Computed band gaps across crystals of space group R-3 that contain oxygen

Using FLEUR with PBE, the band gaps were calculated for 20 crystals of space group R-3 that contain oxygen, and the table below gives the values. Prior to the calculations reported here, each structure was relaxed with PBEsol. As for the mean atomic mass, it follows from the formula rather than from the calculations.

```
crystal,band gap (eV),mean atomic mass (u)
AlCoO3,1.33,27
ZnSiO3,3.99,28
MgGeO3,4.00,29
LiNbO3,4.00,30
TiCrO3,0.00,30
MnNiO3,0.87,32
Li2NbSbO6,2.86,32
YAlO3,4.87,33
ZnGeO3,2.46,37
CdTiO3,3.05,42
MnSnO3,0.00,44
CuSnO3,0.00,46
LaZn2SbO6,2.83,49
In6MoO12,2.17,51
LaCd2SbO6,1.97,58
TaNbAg2O6,1.46,59
Ba2LaSbO6,4.17,63
GaBiO3,2.97,65
La4Hf3O12,4.31,68
AgBiO3,0.00,73
```

Within this set, the mean atomic mass and the band gap do not follow each other in any clear way.